Crystals that contain yttrium: calculated band gap, mean nearest-neighbour distance and density

Calculated values of the band gap, mean nearest-neighbour distance and density are presented for 12 crystals that contain yttrium. The calculations were carried out with VASP 6.6.1 at the PBEsol level.

```
crystal             band gap (eV)  mean nearest-neighbour distance (Å)  density (g/cm³)
Y3TaO7 (Cmme)                 2.0                               2.1293              6.7
YAlGa2N4 (R-3m)               1.0                               2.1488              6.2
LiYTe2 (R-3m)                 0.7                               3.0030              5.3
YPt2 (cubic Laves)            0.0                               2.8381             14.6
YInN2 (P4/mmm)                0.0                               2.3847              7.1
Y3Sc2GaN6 (P3m1)              0.2                               2.2997              5.7
Y3Cu2Au (P-3m1)               0.0                               2.9413              7.8
LaYAl2O6 (P-3m1)              3.4                               1.9443              5.0
Y4Mg2GeSb3 (Amm2)             0.0                               2.9353              5.6
CaY2TeSe3 (Pm)                0.9                               2.8555              4.8
Ba2YAg3O6 (P4/mmm)            0.0                               2.2065              6.5
LuY2ScO6 (I-42m)              1.7                               2.1867              5.9
```

The mean band gap is 1.8 eV for the 4 crystals that contain oxygen and 0.3 eV for all others. A larger band gap is, for the most part, accompanied by a smaller mean nearest-neighbour distance. Comparing LiYTe2 with YPt2 illustrates a departure from the trend. With a band gap of 0.7 eV against 0.0 eV, LiYTe2 might be expected to follow the pattern, yet its mean nearest-neighbour distance of 3.0030 Å is larger than the 2.8381 Å found for YPt2. Band gaps calculated with PBEsol are generally smaller than the measured values. It should be borne in mind that such calculations cannot show whether every crystal considered here can be made, and some are purely hypothetical.